The mean nearest-neighbour distance and lattice parameter b of crystals of space group Pmmm that contain nitrogen from calculation

I ran PBE calculations in GPAW 26.7.0 for 7 crystals of space group Pmmm that contain nitrogen, and the table gives their mean nearest-neighbour distance and lattice parameter b.

| crystal | mean nearest-neighbour distance (Å) | b (Å) |
|---|---|---|
| TiCrCN | 2.09 | 3.03 |
| YAl2N3 | 2.16 | 4.52 |
| Hf2RuWN4 | 2.22 | 4.44 |
| YScAlN3 | 2.20 | 4.65 |
| Hf2TiRuN4 | 2.19 | 4.46 |
| Hf4CN3 | 2.27 | 4.56 |
| YSc2N3 | 2.30 | 4.66 |

Crystals with a larger lattice parameter b mostly have a larger mean nearest-neighbour distance as well. The tendency does not hold for YAl2N3 and Hf2RuWN4. With 4.52 Å against 4.44 Å, YAl2N3 has the larger lattice parameter b, but its mean nearest-neighbour distance, 2.16 Å, is smaller than that of Hf2RuWN4, 2.22 Å. In this set, YSc2N3 has the largest mean nearest-neighbour distance and TiCrCN the smallest mean nearest-neighbour distance, with values of 2.30 Å and 2.09 Å.